### Debye temperature and shear modulus computed for a set of crystals that contain iron

Below are calculated Debye temperature and shear modulus for 11 crystals that contain iron. The method throughout is LDA, and the code is VASP 6.6.1.

| crystal | elastic Debye temperature (K) | shear modulus (GPa) |
|---|---|---|
| MnFe2 (CdI2 type) | 674 | 178.4 |
| Mn2FeNi (P4/mmm) | 671 | 178.0 |
| FeRuS4 (P2/m) | 649 | 127.5 |
| Fe2CoNi (P4/mmm) | 548 | 120.8 |
| BaFeO3 (cubic perovskite) | 583 | 110.5 |
| FeRuSe4 (P2/m) | 455 | 97.2 |
| FeNi2Pt (Pmmm) | 391 | 92.4 |
| FeNiS4 (P2/m) | 575 | 85.2 |
| Fe2Ni (I4/mmm) | 402 | 61.8 |
| VFe (CsCl type) | 378 | 49.8 |
| Cs2NaFeF6 (Fm-3m) | 310 | 26.8 |

Crystals with a higher Debye temperature tend to have a higher shear modulus as well, though this is a tendency and not a strict rule. An exception to watch for is FeNiS4. Its Debye temperature of 575 K is above the 455 K of FeRuSe4, and still its shear modulus (85.2 GPa) is lower than that of FeRuSe4 (97.2 GPa). The highest shear modulus belongs to MnFe2, with 178.4 GPa, and the lowest shear modulus to Cs2NaFeF6, with 26.8 GPa.